# Fermi velocity and density of states near the Fermi level across crystals that contain nitrogen

The table lists the Fermi velocity and density of states near the Fermi level of 12 crystals that contain nitrogen, calculated with PBEsol in FLEUR. Geometries were relaxed with r2SCAN before the runs reported here. Mean atomic mass is set by the formula alone and is not a calculated quantity.

```
crystal	structure	mean atomic mass (u)	mean Fermi velocity (×10⁵ m/s)	DOS within 0.2 eV of the Fermi level (states/eV per atom)
LaZrN2	R-3m	65	7.16	0.27
TiMoN2	P-6m2	43	2.51	0.58
ZrHfCN	R3m	74	8.38	0.25
TiN	WC type	31	2.62	0.74
Ba2N	R-3m	96	2.76	0.65
MgVN2	P3m1	26	1.16	0.42
TiN	P6_3/mmc	31	4.79	0.50
Ga2PN	P4/mmm	46	5.42	0.43
TaNbN2	P-3m1	75	4.23	0.28
CrMoN2	P-3m1	44	4.39	0.67
TiN	rock salt	31	7.15	0.41
TaWN2	Imm2	98	5.49	0.35
```

The highest density of states near the Fermi level in the table belongs to TiN (WC type) (0.74 states/eV per atom), the lowest to ZrHfCN (0.25 states/eV per atom). Across the table, Fermi velocity and density of states near the Fermi level mostly move in opposite directions, a higher Fermi velocity usually meaning a lower density of states near the Fermi level. Compare CrMoN2 and MgVN2: CrMoN2 has the higher Fermi velocity, 4.39 ×10⁵ m/s against 1.16 ×10⁵ m/s, yet its density of states near the Fermi level of 0.67 states/eV per atom is higher than the 0.42 states/eV per atom found for MgVN2.